The table below gives calculated volume per atom and density for 14 elemental crystals, obtained with LDA as implemented in VASP.

| crystal | volume per atom (Å³) | density (g/cm³) |
|---|---|---|
| In (fcc) | 24.6 | 7.74 |
| Br (Cmce) | 27.4 | 4.85 |
| Os (Pm-3m) | 16.0 | 19.79 |
| Li (P4_132) | 20.8 | 0.56 |
| Zr (fcc) | 21.6 | 7.03 |
| Hg (Fmmm) | 23.6 | 14.14 |
| Lu (fcc) | 25.6 | 11.33 |
| Sc (Pm-3n) | 23.3 | 3.21 |
| Te (diamond) | 42.9 | 4.93 |
| Cd (P6_3/mmc) | 19.9 | 9.36 |
| Sb (Cmmm) | 28.1 | 7.18 |
| Ru (diamond) | 19.3 | 8.70 |
| Cl (Pm-3m) | 20.7 | 2.84 |
| La (diamond) | 34.5 | 6.69 |

Of the crystals listed, Os has the smallest volume per atom (16.0 Å³) and Te the largest (42.9 Å³). Across these entries, density does not follow volume per atom in any obvious way. Mean atomic mass and volume per atom fix the density between them: the first divided by the second, in u and Å³, then multiplied by 1.6605 for g/cm³. For Hg and Sc, the volume per atom is much the same, 23.6 Å³ as against 23.3 Å³. The density is not: 14.14 g/cm³ for Hg and 3.21 g/cm³ for Sc.